Crystals that contain tellurium: band gaps

The values of band gaps shown here for 19 crystals that contain tellurium were obtained from calculations with mBJ, run in VASP 6.6.1. Before these calculations, all structures were relaxed with HSE06. The mean atomic mass is not a result of the calculations, but follows directly from the chemical formula.

```
crystal             band gap (eV)  mean atomic mass (u)
Mg5TeS4 (I4/m)               3.10                 37.74
Mg5TeSe2S2 (Cm)              2.66                 47.12
Mg5TeSe4 (I4/m)              2.34                 56.50
In6TeSe2S12 (I4/m)           2.16                 64.72
In6Te2SeS12 (I4/m)           2.19                 67.04
BeTe (zinc blende)           2.67                 68.31
In2TeS4 (I4/m)               2.24                 69.35
Ga2TeSe (Ima2)               0.35                 86.50
GaInAg2TeSe3 (P1)            1.21                 95.60
In2Ag2TeSe3 (C2)             1.02                101.24
Ag2HgSiTe3O (Cm)             0.99                105.40
GeTe2 (P4_12_12)             0.86                109.28
NbAg3Te3Se (Ima2)            1.28                109.79
NbAg3Te3Se (R3m)             1.22                109.79
Ag2HgSiTe4 (I-42m)           0.54                119.35
GePb3Te4 (R3m)               1.08                150.58
Pb2TeSe (P4/mmm)             0.64                155.24
CdPb4Te5 (C2/m)              0.75                157.92
PbTe (rock salt)             1.18                167.40
```

As a rule, though not without exceptions, the mean atomic mass is lower for crystals whose band gap is larger. A departure from this pattern is seen for PbTe and Ga2TeSe. Their band gaps are 1.18 eV and 0.35 eV, so PbTe has the larger band gap, but the mean atomic masses are 167.40 u and 86.50 u, so the mean atomic mass of PbTe is higher. Averaged over the 3 crystals that contain magnesium, the band gap is 2.70 eV, while the remaining crystals average 1.27 eV. The band gap ranges from 0.35 eV for Ga2TeSe to 3.10 eV for Mg5TeS4.